# Formation energy and band gap of crystals that contain beryllium

The table lists the formation energy and band gap of 16 crystals that contain beryllium, as calculated with PBE in Quantum ESPRESSO 7.5. The mean atomic mass follows from the composition and is therefore not a calculated result.

```
crystal      structure  mean atomic mass (u)  formation energy (eV/atom)  band gap (eV)
HfBe12          I4/mmm                  22.0                     −0.1500          0.000
Li2Be2CS          P4mm                  12.7                     −0.4415          1.478
MgBe3O4             Cm                  14.4                     −2.5810          5.527
Y2Be3As4         P-6m2                  56.1                     −0.5326          0.000
CaBe2Ge2        P4/nmm                  40.7                     −0.2659          0.000
Be3HgS4             Cm                  44.5                     −0.7117          1.786
VBe12           I4/mmm                  12.2                     −0.1018          0.000
SrBeS4          P2_1/c                  37.5                     −0.7710          0.865
TiBe2GeO6           R3                  23.5                     −2.2598          3.085
ZnBe5O6             Cm                  17.2                     −2.4508          4.082
Be2CdGe2        P4/nmm                  55.1                      0.2660          0.000
BeNiCu2         P4/mmm                  48.7                     −0.0943          0.000
BeBi3PS4         P-43m                  88.4                     −0.1911          0.522
ZnBeCdS3          P3m1                  47.2                     −0.7392          1.735
Mg2BeCd2Te5        R3m                  92.0                     −0.5446          1.339
BeAu4S6           R-3m                  89.9                     −0.0623          0.000
```

The 3 crystals that contain oxygen have a mean band gap of 4.231 eV, against 0.594 eV for the remaining ones. A general tendency is observed for the formation energy to fall as the band gap rises. An exception is formed by BeBi3PS4 and Y2Be3As4: BeBi3PS4 has the larger band gap (0.522 eV against 0.000 eV), yet its formation energy is higher (−0.1911 eV/atom against −0.5326 eV/atom).